## On the elastic constant C13, mean nearest-neighbour distance and bulk modulus of crystals of space group P3m1

The table below lists the elastic constant C13, mean nearest-neighbour distance and bulk modulus of 16 crystals of space group P3m1, as they were calculated with PBEsol in GPAW 26.7.0. No calculation was needed for the mean atomic mass, which was obtained from the formula of each crystal.

<table>
<tr><th>crystal</th><th>C13 (GPa)</th><th>mean nearest-neighbour distance (Å)</th><th>mean atomic mass (u)</th><th>bulk modulus (GPa)</th></tr>
<tr><td>GaIn2Sb3</td><td>26.6</td><td>2.7285</td><td>110.8</td><td>46.3</td></tr>
<tr><td>MgMnTe2</td><td>30.1</td><td>2.7175</td><td>83.6</td><td>40.6</td></tr>
<tr><td>CdHg2Te2Se</td><td>30.8</td><td>2.7321</td><td>141.3</td><td>44.4</td></tr>
<tr><td>GeSn2Te2Se</td><td>30.8</td><td>2.9374</td><td>107.4</td><td>44.5</td></tr>
<tr><td>CaCd2SbP</td><td>31.0</td><td>2.7754</td><td>83.5</td><td>53.4</td></tr>
<tr><td>CdHg2Te2S</td><td>32.1</td><td>2.6698</td><td>133.5</td><td>45.6</td></tr>
<tr><td>SiGe2</td><td>33.0</td><td>2.4125</td><td>57.8</td><td>77.8</td></tr>
<tr><td>Ge2SnS3</td><td>36.1</td><td>2.6457</td><td>60.0</td><td>51.8</td></tr>
<tr><td>Al3SbP2</td><td>39.0</td><td>2.4148</td><td>44.1</td><td>72.1</td></tr>
<tr><td>Mg3Zn3Se2S4</td><td>42.4</td><td>2.3915</td><td>46.3</td><td>63.0</td></tr>
<tr><td>Zn2BeSeS2</td><td>45.8</td><td>2.2321</td><td>47.1</td><td>77.9</td></tr>
<tr><td>BeHgS2</td><td>50.0</td><td>2.1995</td><td>68.4</td><td>69.6</td></tr>
<tr><td>ZnSnN2</td><td>83.2</td><td>2.0347</td><td>53.0</td><td>142.6</td></tr>
<tr><td>TiSi2C3</td><td>92.9</td><td>1.9132</td><td>23.3</td><td>200.1</td></tr>
<tr><td>AlNiRu</td><td>118.3</td><td>2.5053</td><td>62.2</td><td>212.9</td></tr>
<tr><td>TiMo2SiC4</td><td>164.8</td><td>1.9750</td><td>39.5</td><td>207.9</td></tr>
</table>

In most cases, a crystal with a higher elastic constant C13 than another also had a higher bulk modulus. One exception was Mg3Zn3Se2S4: its elastic constant C13 was higher than that of SiGe2 (42.4 GPa against 33.0 GPa), yet its bulk modulus, 63.0 GPa, was lower than the 77.8 GPa of SiGe2.

A further exception was CdHg2Te2Se. Its elastic constant C13 (30.8 GPa) was higher than that of GaIn2Sb3 (26.6 GPa), yet its bulk modulus (44.4 GPa) was lower than the 46.3 GPa found for GaIn2Sb3. Among the crystals of the table, AlNiRu had the highest bulk modulus, at 212.9 GPa, and MgMnTe2 the lowest, at 40.6 GPa.